**Distance to the site's neighbours, change in volume per atom and substitution energy across point defects in crystals that contain phosphorus**

For 8 point defects in crystals that contain phosphorus the table gives distance to the site's neighbours, change in volume per atom and substitution energy, each value calculated at the r2SCAN+D4 level with the unnamed plane-wave code.

| crystal | crystal structure | defect | mean distance to neighbours (Å) | change in volume (%) | substitution energy (eV) |
|---|---|---|---|---|---|
| B3PC6N2 | P1 | S-doped, cell of 48 atoms | 1.826 | 3.193 | 4.46 |
| CdP2 | Pna2_1 | Tl-doped, cell of 24 atoms | 2.737 | 1.917 | 1.46 |
| AlGaInP3 | P3m1 | Cd-doped, +1% biaxial strain in the (0001) plane, cell of 24 atoms | 2.520 | 0.405 | 1.16 |
| Al4SbAs2P | P-42m | Se-doped, cell of 64 atoms | 2.571 | 0.265 | 0.52 |
| AlInP2 | P-4m2 | Ga-doped, cell of 32 atoms | 2.382 | −0.050 | 0.50 |
| ZnCdSi2P4 | I-4 | Au-doped, cell of 40 atoms | 2.418 | −0.789 | 1.04 |
| Cu3PSe4 | Pmn2_1 | S-doped, cell of 32 atoms | 2.235 | −1.059 | −0.37 |
| InP | rock salt | Al-doped, cell of 32 atoms | 2.587 | −1.299 | −0.34 |

If you run down the column, S-doped B3PC6N2 has the highest substitution energy at 4.46 eV, and S-doped Cu3PSe4 has the lowest at −0.37 eV. Looking across the table, a larger change in volume per atom tends to come with a higher substitution energy. The tendency does not hold for every pair. Se-doped Al4SbAs2P has the larger change in volume per atom (0.265 % against −0.789 % for Au-doped ZnCdSi2P4), yet its substitution energy of 0.52 eV is lower than that of Au-doped ZnCdSi2P4, at 1.04 eV.